## Table of maximum shift of a host atom and defect formation energy for point defects in crystals that contain selenium

For 10 point defects in crystals that contain selenium I ran PBE+D3(BJ) calculations in Quantum ESPRESSO 7.5. The table shows the resulting maximum shift of a host atom and defect formation energy.

| crystal | crystal structure | defect | max. shift of a host atom (Å) | defect formation energy (eV) |
|---|---|---|---|---|
| Se | P3_121 | F interstitial, cell of 28 atoms | 0.40 | -0.6 |
| GaIn3Se3S | P3m1 | S-on-Se antisite (site 1 of 3), cell of 32 atoms | 0.03 | -0.3 |
| Ga3InSe3S | P3m1 | In interstitial, cell of 33 atoms | 0.35 | 1.7 |
| SiSe2 | P2_1/c | Si vacancy (site 2 of 2), cell of 23 atoms | 1.25 | 1.9 |
| Bi5SbTe5Se | P3m1 | Sb interstitial, cell of 37 atoms | 1.68 | 2.2 |
| In4Se3S | P3m1 | Se-on-In antisite (site 3 of 4), cell of 32 atoms | 0.55 | 2.3 |
| BiSe | P-3m1 | Bi vacancy (site 3 of 3), cell of 35 atoms | 0.21 | 2.3 |
| InSe | P-6m2 | In interstitial, +2% biaxial strain in the (0001) plane, cell of 33 atoms | 0.42 | 2.4 |
| Ga3InTeSe3 | P3m1 | Se vacancy (site 1 of 3), −2.4% biaxial strain in the (0001) plane, cell of 31 atoms | 0.18 | 3.0 |
| Al4TeSe2S | P3m1 | Se vacancy (site 1 of 2), cell of 31 atoms | 0.23 | 3.5 |

The Sb interstitial in Bi5SbTe5Se has the largest maximum shift of a host atom in the table at 1.68 Å, and the S-on-Se antisite in GaIn3Se3S has the smallest maximum shift of a host atom at 0.03 Å. The defect formation energy tells you little about the maximum shift of a host atom in this table. I don't see a consistent pattern. Averaged over the 3 crystals that contain gallium, the maximum shift of a host atom is 0.19 Å. For the rest it is 0.68 Å.

I treated the defects as neutral and took the pure elements as the reference for exchanged atoms.